Sheets that contain antimony: computed mean nearest-neighbour distance, ionisation energy, effective hole mass and electron affinity

For 15 sheets that contain antimony we compute the mean nearest-neighbour distance, ionisation energy, effective hole mass and electron affinity with rev-vdW-DF2 in VASP. The table gives the values.

```
crystal              form  mean nearest-neighbour distance (Å)  ionisation energy (eV)  hole mass (mₑ)  electron affinity (eV)
BiSbTeSe2    single layer                                2.916                     5.8           0.467                     5.0
Ge3Sb2O9         2 layers                                1.793                     5.8           1.819                     2.6
Sb2S3            3 layers                                2.723                     5.8           2.932                     5.4
Sn2SbS2I3        2 layers                                2.766                     5.5           1.746                     4.6
Bi2Sb2Te5S   single layer                                2.989                     5.3           0.443                     4.6
BiSb5Te9     single layer                                3.044                     5.2           0.508                     4.5
Sb2Se3           2 layers                                2.686                     5.2           0.727                     4.5
Bi3SbTe6         2 layers                                3.081                     5.2           0.258                     4.7
GeSb2Te4     single layer                                2.980                     5.1           0.321                     4.3
BiSb3Te6         2 layers                                3.046                     5.0           0.221                     4.6
SnBiSbTe4        2 layers                                3.095                     5.0           0.355                     4.6
GeSnSb4Te8   single layer                                3.018                     4.9           0.371                     4.4
Sn2BiSb3Te8      2 layers                                3.071                     4.9           0.370                     4.5
SnSb2Te4         2 layers                                3.078                     4.9           1.509                     4.5
In2SbCl      single layer                                2.898                     4.8           2.202                     3.9
```

The effective hole mass spans from 0.221 mₑ for BiSb3Te6 to 2.932 mₑ for Sb2S3. The mean nearest-neighbour distance and the effective hole mass tend to run in opposite directions: where the mean nearest-neighbour distance is larger, the effective hole mass is usually smaller. A comparison of SnSb2Te4 and GeSb2Te4 runs against this tendency. SnSb2Te4 has the larger mean nearest-neighbour distance of the two (3.078 Å against 2.980 Å), while its effective hole mass (1.509 mₑ) is larger than that of GeSb2Te4 (0.321 mₑ). Close values of the mean nearest-neighbour distance (2.723 Å for Sb2S3, 2.766 Å for Sn2SbS2I3) do not bring close values of the effective hole mass, which are 2.932 mₑ and 1.746 mₑ. Averaging over the 10 crystals that contain tellurium, we obtain an effective hole mass of 0.482 mₑ. The remaining crystals average 1.885 mₑ.